### Calculated volume per atom and shear modulus of crystals that contain arsenic

For 18 crystals that contain arsenic, the volume per atom and shear modulus were calculated with HSE06 using the unnamed code, and the results are collected in the following table.

```json
[
  {"crystal": "Ag2AsPN4", "structure": "I-4", "volume per atom (Å³)": 11.8, "shear modulus (GPa)": 72.1},
  {"crystal": "AgAsN2", "structure": "I-42d", "volume per atom (Å³)": 12.7, "shear modulus (GPa)": 57.0},
  {"crystal": "Mo3As2P", "structure": "P-62c", "volume per atom (Å³)": 15.2, "shear modulus (GPa)": 136.1},
  {"crystal": "MoAs", "structure": "NiAs type", "volume per atom (Å³)": 15.8, "shear modulus (GPa)": 137.0},
  {"crystal": "Ta6As5P", "structure": "P-62m", "volume per atom (Å³)": 16.9, "shear modulus (GPa)": 123.1},
  {"crystal": "Al2B4Sb2As3P", "structure": "Cm", "volume per atom (Å³)": 17.7, "shear modulus (GPa)": 76.8},
  {"crystal": "GaB2SbAs2", "structure": "P3m1", "volume per atom (Å³)": 18.0, "shear modulus (GPa)": 76.6},
  {"crystal": "AlB2SbAs2", "structure": "P3m1", "volume per atom (Å³)": 18.1, "shear modulus (GPa)": 74.1},
  {"crystal": "SrTaNiAs2", "structure": "I-4m2", "volume per atom (Å³)": 20.7, "shear modulus (GPa)": 27.7},
  {"crystal": "Y2TaAs3O", "structure": "Immm", "volume per atom (Å³)": 21.1, "shear modulus (GPa)": 49.6},
  {"crystal": "ZnAl2SiAs4", "structure": "I-42m", "volume per atom (Å³)": 22.3, "shear modulus (GPa)": 45.5},
  {"crystal": "SrIrAs", "structure": "P6_3/mmc", "volume per atom (Å³)": 23.2, "shear modulus (GPa)": 37.8},
  {"crystal": "Al5InAs6", "structure": "C222", "volume per atom (Å³)": 23.8, "shear modulus (GPa)": 41.4},
  {"crystal": "BaAsF", "structure": "Cmcm", "volume per atom (Å³)": 24.3, "shear modulus (GPa)": 25.3},
  {"crystal": "ZnSiSbAs", "structure": "I2_12_12_1", "volume per atom (Å³)": 24.5, "shear modulus (GPa)": 39.6},
  {"crystal": "Al2GaSbAs2", "structure": "P3m1", "volume per atom (Å³)": 25.0, "shear modulus (GPa)": 39.9},
  {"crystal": "MgZnSi2Sb2As2", "structure": "C2", "volume per atom (Å³)": 25.6, "shear modulus (GPa)": 32.2},
  {"crystal": "MgSiSbAs", "structure": "I2_12_12_1", "volume per atom (Å³)": 26.6, "shear modulus (GPa)": 27.0}
]
```

As a rule, though not without exceptions, the crystals whose shear modulus is higher are those whose volume per atom is smaller. Not every pair follows this rule. With 123.1 GPa against 72.1 GPa, Ta6As5P has a higher shear modulus than Ag2AsPN4, but its volume per atom is larger: 16.9 Å³ compared with 11.8 Å³. Al2B4Sb2As3P also departs from the tendency. Its shear modulus of 76.8 GPa is higher than the 57.0 GPa of AgAsN2, yet its volume per atom, 17.7 Å³, is larger than that of AgAsN2, which is 12.7 Å³. Averaged over the 4 crystals that contain phosphorus, the shear modulus is 102.0 GPa. For the remaining crystals the mean is 50.8 GPa.